## Table: minimum direct gaps of crystals that contain silicon

Here are minimum direct gaps for 16 crystals that contain silicon. None of these are measured. They were calculated with revPBE+D3(BJ) in Quantum ESPRESSO. The structures used here come from an earlier relaxation with PBEsol. Unlike the other columns, the mean atomic mass is not computed. The formula gives it.

| crystal | structure | mean atomic mass (u) | minimum direct gap (eV) |
|---|---|---|---|
| Si3SnO8 | Cmmm | 27.6 | 3.486 |
| SiO2 | I4_1/amd | 20.0 | 6.952 |
| Mg2SiGeO6 | Cm | 24.5 | 3.598 |
| Mg2SiO4 | spinel | 20.1 | 5.187 |
| SiO2 | P4_12_12 | 20.0 | 5.879 |
| SiO2 | P3_221 | 20.0 | 6.339 |
| Zn4SiS6 | Cc | 43.8 | 1.867 |
| SiO2 | rutile | 20.0 | 5.503 |
| Si3N4 | P6_3/m | 20.0 | 4.584 |
| SiGeO4 | P2_1 | 27.5 | 4.381 |
| SiGeO4 | I4_1md | 27.5 | 3.180 |
| SiGeO4 | P2_1/c | 27.5 | 3.016 |
| SiC | R3m | 20.0 | 3.233 |
| Si2GeN4 | P2_1/m | 26.4 | 3.941 |
| SiC | wurtzite | 20.0 | 4.026 |
| SiO2 | P3_121 | 20.0 | 6.368 |

SiO2 (I4_1/amd) has the largest minimum direct gap, at 6.952 eV. Zn4SiS6 has the smallest, at 1.867 eV. Compare minimum direct gap and mean atomic mass. In most cases, the crystal with the larger minimum direct gap has the lower mean atomic mass. Compare SiGeO4 (P2_1) with SiC (R3m). SiGeO4 (P2_1) has the larger minimum direct gap: 4.381 eV against 3.233 eV. Its mean atomic mass is higher, though: 27.5 u against 20.0 u. The same happens with Mg2SiO4 and SiC (wurtzite). Here Mg2SiO4 has a larger minimum direct gap of 5.187 eV, while SiC (wurtzite) has 4.026 eV. Still, the mean atomic mass of Mg2SiO4 is higher: 20.1 u, compared with 20.0 u for SiC (wurtzite). Consider the 11 crystals that contain oxygen. On average their minimum direct gap is 4.899 eV. The remaining crystals average 3.530 eV.